## Sheets that contain bismuth: calculated effective hole mass and mean nearest-neighbour distance

The table below lists the effective hole mass and mean nearest-neighbour distance of 6 sheets that contain bismuth, all of which were calculated with PBE+D4 in CP2K.

```
crystal             form  hole mass (mₑ)  mean nearest-neighbour distance (Å)
Bi2Te2Se        2 layers             0.3                               3.0560
Bi2TeSe2    single layer             0.4                               2.9411
Bi3SbTe6    single layer             0.5                               3.0691
InBi2SbSe6  single layer             0.8                               2.8050
InBi2SbS6   single layer             1.0                               2.6663
Bi2S3       single layer             1.4                               2.6760
```

In most cases, the crystals whose mean nearest-neighbour distance is larger are those whose effective hole mass is smaller. The comparison between Bi3SbTe6 and Bi2Te2Se runs the other way. Although the mean nearest-neighbour distance of Bi3SbTe6 is larger, at 3.0691 Å against 3.0560 Å, its effective hole mass is larger, at 0.5 mₑ against 0.3 mₑ.

The effective hole mass ranges from 0.3 mₑ for Bi2Te2Se up to 1.4 mₑ for Bi2S3. For the rest of the table the mean effective hole mass is 1.1 mₑ, whereas for the 3 crystals that contain tellurium it is 0.4 mₑ.